Here we look at 15 point defects in crystals that contain niobium. For each one, the distance to the site's neighbours and change in volume per atom were computed with PET-OMAD-S, using UPET, and the results are collected in the table.

| crystal | crystal structure | defect | mean distance to neighbours (Å) | change in volume (%) |
|---|---|---|---|---|
| KNbO3 | Amm2 | Mo-doped, cell of 30 atoms | 1.94 | -1.89 |
| NbMoN2 | P-6m2 | V-doped, cell of 36 atoms | 2.12 | -0.70 |
| TaNbVN3 | Amm2 | 16.7% C | 2.16 | 0.66 |
| Zr2NbC2N | P-3m1 | Ta-doped, cell of 24 atoms | 2.24 | -0.12 |
| Ta2Nb3N5 | P-6m2 | 20% O | 2.27 | 0.54 |
| Ti3Ta2Nb3C4 | P3m1 | 8.33% Cl | 2.33 | 1.72 |
| Nb4N3 | I4/mmm | P-doped, cell of 35 atoms | 2.37 | 3.40 |
| TaNbP2 | Pmm2 | Bi-doped, cell of 32 atoms | 2.71 | 3.27 |
| Nb3Ga2 | P4/mbm | Hf-doped, cell of 30 atoms | 2.73 | 0.66 |
| NbCr2 | cubic Laves | Mo-doped, cell of 24 atoms | 2.86 | -0.87 |
| NbAl5 | R-3c | Zr-doped, cell of 36 atoms | 2.87 | 1.33 |
| NbAu2 | P6/mmm | Ti-doped, cell of 27 atoms | 2.96 | -0.18 |
| Nb2GaC | P6_3/mmc | 25% Al | 2.99 | 0.30 |
| HfNb3Al2C2 | P3m1 | 12.5% Ga | 3.01 | -0.16 |
| NbAlMoC | P-6m2 | 25% Cd | 3.05 | 1.95 |

Of all the crystals listed, P-doped Nb4N3 has the largest change in volume per atom and Mo-doped KNbO3 the smallest change in volume per atom, with 3.40 % and -1.89 %. Plotting change in volume per atom against distance to the site's neighbours for these crystals would give no clear trend. A close match in distance to the site's neighbours does not mean a close match in change in volume per atom. With 2.86 Å and 2.87 Å, Mo-doped NbCr2 and Zr-doped NbAl5 are nearly equal in distance to the site's neighbours, yet their change in volume per atom is -0.87 % and 1.33 %.